The table below lists density of states near the Fermi level and outward shift of the neighbours for 14 point defects in crystals that contain tungsten, calculated with PBE in VASP.

```
crystal    crystal structure                                                     defect  DOS within 0.4 eV of the Fermi level (states/eV per atom)  mean outward shift of neighbours (Å)
WSiC2                 P6_3mc                  C vacancy (3-fold site), cell of 31 atoms                                                      0.424                                 -0.11
Ir2RuWO8                Cmmm        O vacancy (next to 2 Ir and 1 Ru), cell of 23 atoms                                                      0.447                                 -0.07
W3MoSi8                 P2/m                  W vacancy (site 1 of 2), cell of 23 atoms                                                      0.125                                 -0.06
W2SiGeO8                Pmmm           Ge-on-W antisite (site 1 of 2), cell of 36 atoms                                                      0.233                                 -0.05
TaWB2                   R-3m                                W vacancy, cell of 27 atoms                                                      0.298                                 -0.05
WSi2                  I4/mmm                                W vacancy, cell of 26 atoms                                                      0.174                                 -0.03
TaWMoP3                 P3m1                         W-on-Ta antisite, cell of 24 atoms                                                      0.423                                 -0.03
WMoSi4                  Cmmm  Si vacancy (next to 3 Mo, 5 Si and 2 W), cell of 35 atoms                                                      0.310                                 -0.02
NbW2Si6                 C2/m        Si vacancy (next to 5 Si and 5 W), cell of 26 atoms                                                      0.364                                 -0.02
ReWO6                 P4/mmm                         Re-on-W antisite, cell of 32 atoms                                                      0.202                                 -0.02
W2Mo                   P-3m1                         Mo-on-W antisite, cell of 27 atoms                                                      0.538                                  0.00
TiWN                    P31m                         W-on-Ti antisite, cell of 27 atoms                                                      0.488                                  0.02
WMoN2                   Cmce         N vacancy (next to 4 Mo and 2 W), cell of 31 atoms                                                      0.410                                  0.02
Nb3W2C2N3               P3m1                  W vacancy (site 1 of 2), cell of 39 atoms                                                      0.274                                  0.11
```

The values of the outward shift of the neighbours and of the density of states near the Fermi level appear unrelated in this table. The largest outward shift of the neighbours in the table is that of the W vacancy in Nb3W2C2N3, at 0.11 Å, and the smallest is that of the C vacancy in WSiC2, at -0.11 Å. Averaged over the 3 crystals that contain nitrogen, the outward shift of the neighbours is 0.05 Å, against -0.04 Å for the remaining crystals.